## Formation energy and band gap of crystals of space group P2/c that contain oxygen: calculated values

The table lists the formation energy and band gap of 11 crystals of space group P2/c that contain oxygen, calculated with HSE06 in VASP. Unlike the other columns, the mean atomic mass is fixed by the formula alone. Whether all listed crystals can be made is not established by these calculations. Some are known only on paper.

```
crystal    formation energy (eV/atom)  mean atomic mass (u)  band gap (eV)
Hf2SiGeO8                     -3.0656                    49            6.9
ScTaO4                        -3.3769                    48            5.8
TaInO4                        -2.4822                    60            5.3
TaGaO4                        -2.5617                    52            5.1
NbInO4                        -2.3902                    45            4.9
TaVBi2O8                      -2.0727                    65            3.9
ZnMoO4                        -1.8332                    38            3.7
VInO4                         -2.0689                    38            3.1
AlGaCu2O4                     -1.8365                    36            3.0
VGaO4                         -2.1587                    31            2.9
GaInAg2O4                     -1.1979                    58            1.8
```

Sorting by band gap shows a tendency: a larger band gap is usually paired with a lower formation energy. The tendency does not hold for ZnMoO4 and VGaO4. Although ZnMoO4 has the larger band gap, 3.7 eV against 2.9 eV, its formation energy of -1.8332 eV/atom is higher than the -2.1587 eV/atom of VGaO4. For the 4 crystals that contain tantalum, the mean formation energy is -2.6234 eV/atom, compared with -2.0787 eV/atom for the others. For VInO4 -2.0689 eV/atom, NbInO4 -2.3902 eV/atom, TaInO4 -2.4822 eV/atom, where one element moves down its group, each step lowers the formation energy.